**Results on density, maximum zone-centre phonon frequency without LO shift and minimum optical phonon frequency for crystals of space group Pm**

Calculations with MACE 0.3.16 at the MACE-MPA-0 level have now been completed for 7 crystals of space group Pm, and the table gives their density, maximum zone-centre phonon frequency without LO shift and minimum optical phonon frequency. As for the mean atomic mass, it is given by the formula rather than computed.

```
crystal      density (g/cm³)  mean atomic mass (u)  max. phonon at Γ, no LO shift (cm⁻¹)  min. optical phonon at Γ (cm⁻¹)
PdPt5SiGe2              15.0                   139                                349.76                            -30.7
Ti2CoPdSi4               5.3                    47                                338.05                            112.3
CoNi2IrSi4               7.9                    60                                394.61                            107.3
Mg3CdHg4O8               7.4                    70                                564.61                             20.1
Zr3MoSi4                 6.0                    60                                365.78                            115.7
Zn3PbTe2Se2              5.6                   102                                196.81                             15.3
Ni3MoSi2Ge2              7.2                    59                                355.96                            105.6
```

Crystals with a higher mean atomic mass mostly have a lower minimum optical phonon frequency, though not in every case. Against this trend, Zr3MoSi4 has a higher mean atomic mass than Ni3MoSi2Ge2 (60 u and 59 u), but its minimum optical phonon frequency of 115.7 cm⁻¹ is higher than the 105.6 cm⁻¹ of Ni3MoSi2Ge2. Ranked by minimum optical phonon frequency, Zr3MoSi4 stands at the top with 115.7 cm⁻¹ and PdPt5SiGe2 at the bottom with -30.7 cm⁻¹.

As a reminder for reading the phonon table: a negative entry marks an imaginary frequency, which shows that the structure is not stable in this form.